Sheets that contain bromine: mean nearest-neighbour distance and band gap

Each row holds one of 20 sheets that contain bromine, with its mean nearest-neighbour distance and band gap as calculated by LDA in SIESTA 5.4.2.

| crystal | form | mean nearest-neighbour distance (Å) | band gap (eV) |
|---|---|---|---|
| CuBr | single layer | 2.46 | 2.030 |
| Zn3NiBr8 | single layer | 2.52 | 0.686 |
| Zn3CoBr8 | single layer | 2.54 | 0.000 |
| Ti2BrN2Cl | single layer | 2.20 | 0.806 |
| SnBrN | single layer | 2.33 | 1.436 |
| ZnGeBr6 | single layer | 2.51 | 1.274 |
| Hf2BrN2Cl | 2 layers | 2.31 | 1.747 |
| MgIBr | single layer | 2.75 | 3.691 |
| TiBrO | single layer | 2.15 | 0.000 |
| Y2C2IBr | 2 layers | 2.20 | 0.000 |
| CuBr2 | single layer | 2.52 | 0.000 |
| FeBr2 | single layer | 2.55 | 0.000 |
| TaInPBr | single layer | 2.53 | 0.000 |
| Ca2CuBr2O2 | single layer | 2.34 | 0.000 |
| NiBrCl | single layer | 2.39 | 0.422 |
| Ta2PdBr3N3 | single layer | 2.12 | 0.815 |
| ZrBrN | single layer | 2.32 | 1.698 |
| HfTiAs2Br2 | 2 layers | 2.56 | 0.579 |
| WBrN | single layer | 2.22 | 0.000 |
| Zr2BrN2Cl | 2 layers | 2.34 | 1.389 |

Ta2PdBr3N3 shows the smallest mean nearest-neighbour distance (2.12 Å), while MgIBr shows the largest (2.75 Å). The mean nearest-neighbour distance and the band gap show no clear relation in this table. With mean nearest-neighbour distances of 2.34 Å and 2.32 Å, Ca2CuBr2O2 and ZrBrN are almost alike in this respect. Their band gaps, 0.000 eV and 1.698 eV, are not.